The table lists the effective electron mass and band gap of 12 crystals of three elements, calculated with MVS in VASP 6.6.1. All structures used here were relaxed beforehand with HSE06. The column of mean atomic mass is determined by the formula, not by the calculations.

```
crystal	structure	electron mass (mₑ)	mean atomic mass (u)	band gap (eV)
Be4SO3	Imma	0.547	14.51	5.11
Be8S7O	Imm2	0.635	19.53	3.47
RbNbO3	R3m	1.398	45.27	3.36
GeSnS4	I-4	0.513	53.26	3.34
KNbO3	R3m	0.888	36.00	3.05
Zn2SeS	P-4m2	0.194	60.45	2.88
Al3InP4	Amm2	0.330	39.96	1.93
AlAuTe2	I-42d	0.160	119.79	1.90
MgSiP2	I-42d	0.342	28.58	1.82
LuBiO4	I4_1/a	0.323	74.66	1.82
Zn2SeO	P-4m2	0.175	56.43	1.36
GaAgO2	R-3m	0.368	52.40	1.34
```

A larger band gap is, in most cases, accompanied by a larger effective electron mass. Compared with GaAgO2, Zn2SeS has a larger band gap (2.88 eV against 1.34 eV) but a smaller effective electron mass (0.194 mₑ against 0.368 mₑ), contrary to the trend.

Values of the band gap lie between 1.34 eV, for GaAgO2, and 5.11 eV, for Be4SO3. RbNbO3 and GeSnS4 have nearly the same band gap (3.36 eV and 3.34 eV) but clearly different values of the effective electron mass (1.398 mₑ and 0.513 mₑ).